Calculated elastic constant C12 and Debye temperature of crystals of space group R3m

The following 8 crystals of space group R3m were calculated with PBEsol in the unnamed plane-wave code, and the table gives their elastic constant C12 and Debye temperature. The column of mean atomic mass is included for reference and is determined by composition alone.

```json
[
  {"crystal": "Ga2In5N7", "mean atomic mass (u)": 58, "C12 (GPa)": 99.95, "elastic Debye temperature (K)": 407.52},
  {"crystal": "MgSnAsP", "mean atomic mass (u)": 62, "C12 (GPa)": 43.59, "elastic Debye temperature (K)": 254.32},
  {"crystal": "Al3InBAs5", "mean atomic mass (u)": 58, "C12 (GPa)": 49.08, "elastic Debye temperature (K)": 341.15},
  {"crystal": "ZrAlCN", "mean atomic mass (u)": 36, "C12 (GPa)": 133.77, "elastic Debye temperature (K)": 646.90},
  {"crystal": "GaAlSb2", "mean atomic mass (u)": 85, "C12 (GPa)": 32.75, "elastic Debye temperature (K)": 267.28},
  {"crystal": "Sr2ClF3", "mean atomic mass (u)": 45, "C12 (GPa)": 32.68, "elastic Debye temperature (K)": 275.77},
  {"crystal": "CdTe", "mean atomic mass (u)": 120, "C12 (GPa)": 33.77, "elastic Debye temperature (K)": 159.10},
  {"crystal": "Zn5Te4Se", "mean atomic mass (u)": 92, "C12 (GPa)": 35.72, "elastic Debye temperature (K)": 231.67}
]
```

ZrAlCN has the highest Debye temperature in this set (646.90 K). The lowest value is that of CdTe (159.10 K). There is a tendency for the Debye temperature to be lower in crystals whose mean atomic mass is higher, with some exceptions. A counterexample is Ga2In5N7 against Sr2ClF3: its mean atomic mass is higher (58 u against 45 u), but its Debye temperature of 407.52 K is higher than the 275.77 K of Sr2ClF3.